The table lists the work function and density of states near the Fermi level of 6 films that contain oxygen, calculated with BLYP in SIESTA. Before these calculations, the structures were relaxed with a different method, r2SCAN.

```
crystal	crystal structure	film	work function (eV)	DOS within 0.2 eV of the Fermi level (states/eV per atom)
Sr2AlO4(100)	I4/mmm	9.4 Å	4.432	0.93
Rh2WO6(001)	P4_2/mnm	9.0 Å	4.076	0.48
MoGeO2(11-20)	R-3m	5.6 Å	3.845	0.29
Sr2Cu3O5(100)	Cmmm	3.9 Å	3.829	0.61
TiNbO4(100)	I-4m2	3.9 Å	3.670	0.46
Nb4O5(001)	P4_2/nmc	7.2 Å	3.510	0.28
```

On the whole, the density of states near the Fermi level and the work function rise together: where the density of states near the Fermi level is higher, the work function is mostly larger too. The trend does not hold everywhere. Compared with Rh2WO6(001), Sr2Cu3O5(100) has a higher density of states near the Fermi level (0.61 states/eV per atom against 0.48 states/eV per atom), but its work function is smaller (3.829 eV against 4.076 eV).